I calculated the substitution energy and density of states near the Fermi level of 17 boron-doped crystals that contain carbon with r2SCAN. The program used was VASP. The results are collected in the table.

```
crystal     crystal structure                     defect  substitution energy (eV)  DOS within 0.4 eV of the Fermi level (states/eV per atom)
Zr2Hf2CN3                 R3m  B-doped, cell of 32 atoms                       2.6                                                      0.266
Zr2AlC               P6_3/mmc  B-doped, cell of 32 atoms                       1.4                                                      0.385
Hf5C2N3                  R-3m  B-doped, cell of 30 atoms                       1.2                                                      0.217
Nb2Si3C5                 P3m1  B-doped, cell of 40 atoms                       1.0                                                      0.318
W2MoC3                  P-6m2  B-doped, cell of 24 atoms                       0.8                                                      0.217
Hf2Ta3NbC6                 Pm  B-doped, cell of 24 atoms                       0.6                                                      0.258
MoSi5C6                    Cm  B-doped, cell of 36 atoms                       0.4                                                      0.202
VC                  rock salt  B-doped, cell of 32 atoms                       0.3                                                      0.535
TiTa3C4                 Pm-3m  B-doped, cell of 32 atoms                       0.2                                                      0.287
Zr2W2C3                   R3m  B-doped, cell of 28 atoms                       0.1                                                      0.350
HfWGeC                    R3m  B-doped, cell of 28 atoms                       0.1                                                      0.327
TaWC                     P3m1  B-doped, cell of 27 atoms                      -0.1                                                      0.333
GeC                 rock salt  B-doped, cell of 32 atoms                      -0.1                                                      0.327
Nb2PC                P6_3/mmc  B-doped, cell of 32 atoms                      -0.2                                                      0.318
Si2GeSnC2                P3m1  B-doped, cell of 24 atoms                      -0.8                                                      0.072
Si2GeC                   P3m1  B-doped, cell of 32 atoms                      -1.0                                                      0.088
Si3C                     P3m1  B-doped, cell of 36 atoms                      -1.2                                                      0.134
```

In this table, the density of states near the Fermi level and the substitution energy are not clearly related. Two conditions apply to the defects. They are neutral. Their energies are taken relative to the pure elements, with which atoms are exchanged.